The table below lists the mean nearest-neighbour distance and minimum optical phonon frequency of 9 crystals that contain carbon, as calculated with PET-OMAD-S in UPET 0.3.1.

```
crystal,structure,mean nearest-neighbour distance (Å),min. optical phonon at Γ (cm⁻¹)
Hf3C3N8,Imm2,1.5486,-150.46
NbW2C3,Immm,2.1589,67.05
Sc2PC2,I4/mmm,1.9240,-296.38
TaW2CN2,P-6m2,2.1884,116.76
ZrVC2,R-3m,2.1594,187.22
TiTa2NbC4,I-4m2,2.1921,130.83
Zr3CN,R3c,2.2648,135.90
TaNbC2,Imm2,2.2543,159.97
GeSn2C2,Imm2,2.0395,-285.10
```

- The mean nearest-neighbour distance ranges from 1.5486 Å for Hf3C3N8 to 2.2648 Å for Zr3CN.
- A higher minimum optical phonon frequency is usually accompanied by a larger mean nearest-neighbour distance in this table.
- Not every crystal fits. ZrVC2 has a higher minimum optical phonon frequency than TiTa2NbC4 (187.22 cm⁻¹ against 130.83 cm⁻¹), but a smaller mean nearest-neighbour distance (2.1594 Å against 2.1921 Å).

In the table of phonon frequencies, a negative value denotes an imaginary frequency, which indicates that the structure is not stable in the form given.